### Table of Young's modulus, maximum zone-centre phonon frequency without LO shift and mean nearest-neighbour distance for crystals of space group C2/m

The table lists the Young's modulus, maximum zone-centre phonon frequency without LO shift and mean nearest-neighbour distance of 15 crystals of space group C2/m, calculated with EAM in LAMMPS. Unlike the other columns, the mean atomic mass follows directly from the formula.

| crystal | Young's modulus (GPa) | max. phonon at Γ, no LO shift (cm⁻¹) | mean atomic mass (u) | mean nearest-neighbour distance (Å) |
|---|---|---|---|---|
| Al7Co | 73 | 368.1 | 30.98 | 2.635 |
| Co2Cu4Ag | 85 | 255.9 | 68.56 | 2.530 |
| Al6Co | 88 | 337.2 | 31.55 | 2.535 |
| AgAu3Pd4 | 105 | 179.4 | 140.56 | 2.792 |
| NiPd | 122 | 253.3 | 82.56 | 2.572 |
| Fe3CoNi2 | 129 | 296.8 | 57.31 | 2.513 |
| FeCo2Pd2 | 137 | 255.6 | 77.31 | 2.562 |
| NiCu7 | 142 | 262.6 | 62.94 | 2.546 |
| Fe2PdPt | 147 | 250.2 | 103.30 | 2.608 |
| Co3Pd4 | 150 | 244.6 | 86.07 | 2.585 |
| Co3Pt2 | 160 | 246.7 | 113.39 | 2.549 |
| FeCo6Pt7 | 178 | 243.6 | 126.79 | 2.612 |
| Ni7Pd | 196 | 308.1 | 64.66 | 2.494 |
| Ti3Mo5 | 224 | 308.7 | 77.92 | 2.728 |
| Ta3W4 | 293 | 194.7 | 182.60 | 2.751 |

The highest maximum zone-centre phonon frequency without LO shift belongs to Al7Co, the lowest to AgAu3Pd4. Mean atomic mass and maximum zone-centre phonon frequency without LO shift mostly move in opposite directions here. Ti3Mo5 runs against this: its mean atomic mass is higher than that of NiCu7 (77.92 u against 62.94 u), but its maximum zone-centre phonon frequency without LO shift is higher (308.7 cm⁻¹ against 262.6 cm⁻¹).